We calculated the mean nearest-neighbour distance, formation energy and density of 13 crystals that contain iodine using PET-MAD-S 1.6 as implemented in UPET 0.3.1. The table below collects the values.

```
crystal            mean nearest-neighbour distance (Å)  formation energy (eV/atom)  density (g/cm³)
Al4Se2SI (Cm)                                     2.46                       −0.39            2.916
Ca2PI (R-3m)                                      2.99                       −1.70            3.313
Mg2IBr3 (P-6m2)                                   2.63                       −1.47            3.484
KSrI3 (P4/mbm)                                    3.34                       −1.96            3.492
Li2CuTeS3I (Cm)                                   2.40                       −0.70            3.745
Ca2AsI (R-3m)                                     3.04                       −1.71            3.766
CaI2 (rutile)                                     3.13                       −1.99            3.816
CaI2 (Pnnm)                                       3.13                       −1.99            3.924
Li2I3 (R-3c)                                      2.85                       −1.10            4.327
CsRbSnI6 (F-43m)                                  3.16                       −1.21            4.590
BaHI (P4/nmm)                                     2.99                       −1.53            5.066
SnSb2P2I2 (R3m)                                   2.86                        0.07            5.538
In4AgAu3I4N4 (C2)                                 2.31                        0.10            7.355
```

Broadly, the crystals with the higher formation energies were those with the smaller mean nearest-neighbour distances. A counterexample came from CsRbSnI6 and Ca2PI: with −1.21 eV/atom the formation energy of CsRbSnI6 was higher than the −1.70 eV/atom of Ca2PI, but its mean nearest-neighbour distance of 3.16 Å was larger than 2.99 Å.

The comparison of SnSb2P2I2 with Mg2IBr3 turned up a further case. The formation energy of SnSb2P2I2 was higher (0.07 eV/atom versus −1.47 eV/atom), and yet the mean nearest-neighbour distance of SnSb2P2I2 was larger (2.86 Å versus 2.63 Å). Averaged over the 4 crystals that contain calcium, the formation energy came to −1.85 eV/atom. For the others it was −0.91 eV/atom.